Computed band gaps for crystals that contain oxygen

Calculations with r2SCAN+D3(BJ)-ATM, run in the unnamed code, supply the band gaps of the 16 crystals that contain oxygen in the table. A prior relaxation with r2SCAN supplies the crystal structures for these calculations. The calculations play no part in the mean atomic mass, which the formula already gives.

| crystal | mean atomic mass (u) | band gap (eV) |
|---|---|---|
| Sr3Ta2O8 (R-3m) | 58 | 4.9 |
| LuTaO4 (C2/c) | 70 | 4.6 |
| Zr3HfO8 (C222) | 48 | 4.6 |
| KNa2AsO4 (I-42m) | 28 | 4.4 |
| LiNbO3 (C2/c) | 30 | 4.1 |
| HfSnO4 (Pnc2) | 60 | 3.7 |
| TaNbO5 (P1) | 51 | 3.1 |
| TaNb5O15 (P1) | 42 | 3.1 |
| HfSn3O8 (P2) | 55 | 3.0 |
| MgZnO2 (Pmc2_1) | 30 | 2.7 |
| MgZn4O5 (I4/mmm) | 37 | 2.0 |
| VCu3O4 (I-42m) | 38 | 0.4 |
| Nb3WO8 (C2/m) | 49 | 0.0 |
| TaNb3O8 (P2/m) | 49 | 0.0 |
| Hf2CO (R3m) | 96 | 0.0 |
| Ca2LiRuO6 (I4/m) | 28 | 0.0 |

Knowing the band gap of a crystal here tells little about its mean atomic mass.